Calculations with VASP 6.6.1 at the rSCAN level supply the Fermi velocity and density of states near the Fermi level of the 6 crystals that contain aluminium assembled in the table. The geometries entering these calculations stem from an earlier relaxation with r2SCAN. The column of mean atomic masses derives from the formulas and not from the calculations.

| crystal | structure | mean atomic mass (u) | mean Fermi velocity (×10⁵ m/s) | DOS within 0.2 eV of the Fermi level (states/eV per atom) |
|---|---|---|---|---|
| AlAu | Cmmm | 112.0 | 13.67 | 0.20 |
| GaAlSb2 | Cm | 85.1 | 9.72 | 0.36 |
| AlCuPt2 | P4/mmm | 120.2 | 6.76 | 0.19 |
| HfAl | Cmcm | 102.7 | 5.16 | 0.52 |
| AlMo3 | Immm | 78.7 | 3.94 | 0.72 |
| AlHgO2 | R-3m | 64.9 | 3.69 | 0.36 |

In most of these crystals a higher density of states near the Fermi level is matched by a lower mean atomic mass, although this holds as a tendency rather than a rule. One departure from the trend concerns HfAl and AlHgO2. Although the density of states near the Fermi level of HfAl is higher, at 0.52 states/eV per atom compared with 0.36 states/eV per atom, its mean atomic mass is higher, 102.7 u against 64.9 u.